Calculations with SevenNet-l3i5 in SevenNet gave the volume per atom and elastic constant C33 shown here for 9 crystals of four elements.

| crystal | structure | volume per atom (Å³) | C33 (GPa) |
|---|---|---|---|
| GeSnTeSe | R3m | 28.61 | 34.45 |
| KScSiO4 | P6_3 | 17.52 | 65.16 |
| Ga2In2SbAs3 | R3m | 28.33 | 87.14 |
| Mg2SnPF3 | P4/mmm | 17.85 | 132.36 |
| Al5GaAs5P | P3m1 | 18.38 | 149.23 |
| Ba2GaSbO6 | P4/mmm | 13.86 | 153.50 |
| ScZn2AuPd4 | R-3m | 15.86 | 184.49 |
| Sc2AlGaO6 | P-6m2 | 10.97 | 267.24 |
| HfVNiSi2 | I-4m2 | 14.50 | 307.63 |

The highest elastic constant C33 in the table belongs to HfVNiSi2 (307.63 GPa), the lowest elastic constant C33 to GeSnTeSe (34.45 GPa). Where the elastic constant C33 is higher, the volume per atom is mostly smaller. An exception is Al5GaAs5P: its elastic constant C33 is higher than that of KScSiO4 (149.23 GPa against 65.16 GPa), but its volume per atom is larger (18.38 Å³ against 17.52 Å³).